Calculated volume per atom, maximum zone-centre phonon frequency without LO shift, formation energy and band gap for crystals of space group C2/m that contain nitrogen

The table lists 13 crystals of space group C2/m that contain nitrogen with their volume per atom, maximum zone-centre phonon frequency without LO shift, formation energy and band gap. All values were calculated with PBEsol in the unnamed plane-wave code.

| crystal | volume per atom (Å³) | max. phonon at Γ, no LO shift (cm⁻¹) | formation energy (eV/atom) | band gap (eV) |
|---|---|---|---|---|
| ZnCd2C3N6 | 12.118 | 2024 | 0.04 | 2.170 |
| YIn4N5 | 12.912 | 560 | -0.24 | 0.440 |
| Co2NF | 8.982 | 547 | -0.35 | 0.000 |
| YGa4N5 | 10.481 | 669 | -0.45 | 1.504 |
| GaAlN2 | 8.854 | 720 | -0.74 | 1.725 |
| YAl4N5 | 9.680 | 737 | -1.29 | 1.754 |
| Y3InN4 | 13.904 | 560 | -1.33 | 0.962 |
| Sc4AlGaN6 | 10.460 | 660 | -1.56 | 0.627 |
| Ti3CN2 | 9.476 | 663 | -1.62 | 0.000 |
| Ti4MoN5 | 9.393 | 623 | -1.63 | 0.000 |
| Sc6GaN7 | 10.923 | 649 | -1.77 | 0.191 |
| Zr3Ti4N7 | 10.441 | 632 | -1.87 | 0.000 |
| Zr5HfN6 | 11.726 | 521 | -1.93 | 0.000 |

The maximum zone-centre phonon frequency without LO shift reaches its maximum for ZnCd2C3N6 and its minimum for Zr5HfN6. The two values are 2024 cm⁻¹ and 521 cm⁻¹. The band gap and the maximum zone-centre phonon frequency without LO shift tend to rise together. Where the band gap is larger, the maximum zone-centre phonon frequency without LO shift is mostly higher too. Not every pair follows this. Y3InN4 has a band gap of 0.962 eV, and Ti3CN2 one of 0.000 eV. The maximum zone-centre phonon frequency without LO shift of Y3InN4 is lower, however, at 560 cm⁻¹ compared with 663 cm⁻¹.